For 13 crystals that contain lead, the volume per atom and density were computed at the PBE level with VASP. The values are given in the table.

| crystal | structure | volume per atom (Å³) | density (g/cm³) |
|---|---|---|---|
| CsRb3PbCl6 | R-3c | 36.6 | 3.34 |
| GePbB12 | P4/mmm | 10.5 | 4.64 |
| SrZr2PbO6 | P4mm | 14.8 | 6.42 |
| Si2SnPbO8 | Pmmm | 11.0 | 6.44 |
| TaFePb2Se6 | Fm-3m | 25.3 | 7.37 |
| Ti2PbCN2 | P3m1 | 12.8 | 7.44 |
| Pb4TeS3 | C2/m | 29.0 | 7.53 |
| Pb2TeSe | P4/mmm | 32.9 | 7.84 |
| Pb3Te2Se | P-3m1 | 33.5 | 7.89 |
| SnPbO3 | R32 | 15.4 | 8.04 |
| LaNi3Pb2 | P6/mmm | 20.3 | 9.94 |
| CoAg2Pb | Heusler | 18.9 | 10.58 |
| Pd5SiPb | R3m | 17.2 | 10.60 |

No clear relation between the volume per atom and the density was found in this table. The density of each crystal equals its mean atomic mass over its volume per atom. For masses in u and volumes in Å³, a factor of 1.6605 converts the result to g/cm³.

Whether every crystal considered here can be synthesised was not addressed by these calculations, and some of them are known only in theory.